Using SIESTA 5.4.2 with PBEsol, I calculated the minimum direct gap, electron affinity and ionisation energy of 6 films that contain strontium, as listed below. The crystal structures had been relaxed with HSE06 before these calculations.

| crystal | crystal structure | film | minimum direct gap (eV) | electron affinity (eV) | ionisation energy (eV) |
|---|---|---|---|---|---|
| Sr2NF(001) | Fd-3m | 7.9 Å | 1.309 | 0.3 | 1.66 |
| Sr2MgSb2(100) | Cmc2_1 | 7.1 Å | 0.303 | 3.1 | 3.37 |
| SrZn2P2(11-20) | P-3m1 | 4.0 Å | 1.839 | 2.3 | 4.06 |
| Sr5TeSe4(001) | I4/m | 9.4 Å | 2.471 | 1.9 | 4.34 |
| SrSnO3(001) | Pnma | 5.7 Å | 2.048 | 2.6 | 4.61 |
| Sr3Al2O6(101) | I4/mmm | 3.7 Å | 3.136 | 1.9 | 4.72 |

There was a general tendency for a larger minimum direct gap to go with a higher ionisation energy. Sr2NF(001) and Sr2MgSb2(100) did not fit this. The minimum direct gap of Sr2NF(001) was larger (1.309 eV against 0.303 eV), but its ionisation energy was lower, 1.66 eV against 3.37 eV. Sr3Al2O6(101) had the largest minimum direct gap in the table (3.136 eV), and Sr2MgSb2(100) had the smallest minimum direct gap (0.303 eV).